Overview of volume per atom and density for crystals of space group Cm that contain selenium

For 9 crystals of space group Cm that contain selenium, the table lists volume per atom and density. These are calculated values, obtained with PBE+D3 in CP2K. Unlike the other values, the mean atomic mass does not depend on the calculations, only on the formula.

| crystal | volume per atom (Å³) | density (g/cm³) | mean atomic mass (u) |
|---|---|---|---|
| AlGa2InSe6 | 23.92 | 5.24 | 75.51 |
| In6Te4Se3S2 | 30.27 | 5.49 | 100.02 |
| Cd3Te2Se | 32.90 | 5.65 | 111.90 |
| Sb4Te3Se2S | 29.81 | 5.90 | 105.98 |
| Bi2Sb2Se3S3 | 26.73 | 6.18 | 99.46 |
| BiSb3Se6 | 27.78 | 6.26 | 104.81 |
| Bi3SbTe3Se3 | 31.65 | 7.18 | 136.84 |
| Bi3SbTe5Se | 33.49 | 7.27 | 146.57 |
| Hg3SeS2 | 27.15 | 7.59 | 124.14 |

- If you compare two crystals, the one with the higher mean atomic mass usually has the larger volume per atom as well.
- Hg3SeS2 has a higher mean atomic mass than In6Te4Se3S2 (124.14 u against 100.02 u), but its volume per atom, 27.15 Å³, is smaller than that of In6Te4Se3S2, 30.27 Å³.
- The 5 crystals that contain tellurium have a mean volume per atom of 31.62 Å³, compared with 26.39 Å³ for the rest.
- Of all the crystals here, Bi3SbTe5Se has the largest volume per atom (33.49 Å³) and AlGa2InSe6 the smallest (23.92 Å³).